### Young's modulus, formation energy and lattice parameter a of crystals of the Cu3Au type that contain copper

We calculated the Young's modulus, formation energy and lattice parameter a of 7 crystals of the Cu3Au type that contain copper with r2SCAN, using the unnamed plane-wave code, and list them in the table.

| crystal | Young's modulus (GPa) | formation energy (eV/atom) | a (Å) |
|---|---|---|---|
| CoCu3 | 167 | 0.1303 | 3.590 |
| Cd3Cu | 44 | 0.1045 | 4.185 |
| CuAg3 | 108 | 0.0877 | 3.990 |
| Cu3Au | 141 | -0.0408 | 3.734 |
| Al3Cu | 118 | -0.0316 | 3.887 |
| Li3Cu | 31 | 0.0772 | 3.925 |
| AlCu3 | 141 | -0.1898 | 3.642 |

Crystals with a larger lattice parameter a tend to have a lower Young's modulus. Cd3Cu and Li3Cu provide a counterexample. The lattice parameter a of Cd3Cu is larger (4.185 Å against 3.925 Å), but the Young's modulus of Cd3Cu is higher (44 GPa against 31 GPa).